### Data on crystals of space group P4/mmm: density and mean nearest-neighbour distance

Listed here are 10 crystals of space group P4/mmm together with their density and mean nearest-neighbour distance, which were computed with GAM using VASP. The mean atomic mass is fixed by the formula of each crystal and is therefore not a calculated quantity.

\begin{tabular}{lrrr}
\hline
crystal & density (g/cm³) & mean atomic mass (u) & mean nearest-neighbour distance (Å) \\
\hline
HfIr & 17.6 & 185 & 2.84 \\
VIr & 14.6 & 122 & 2.66 \\
In2Ru & 8.2 & 110 & 2.79 \\
Ti2CuRu & 7.3 & 65 & 2.67 \\
Ba2TaFeO6 & 7.1 & 61 & 2.17 \\
SrCa2SbN & 3.9 & 61 & 2.72 \\
SrCa2AsN & 3.5 & 51 & 2.66 \\
SrCa2PN & 3.0 & 43 & 2.62 \\
Sr2NbAlO6 & 5.3 & 39 & 2.13 \\
Al2PN & 3.4 & 25 & 2.29 \\
\hline
\end{tabular}

There is a general tendency for the mean atomic mass to be higher in crystals whose mean nearest-neighbour distance is larger. SrCa2SbN and VIr go against this: SrCa2SbN has the larger mean nearest-neighbour distance of the two (2.72 Å against 2.66 Å), yet its mean atomic mass is lower (61 u against 122 u). Going down the group in the series SrCa2PN 2.62 Å, SrCa2AsN 2.66 Å, SrCa2SbN 2.72 Å, the mean nearest-neighbour distance rises at each step.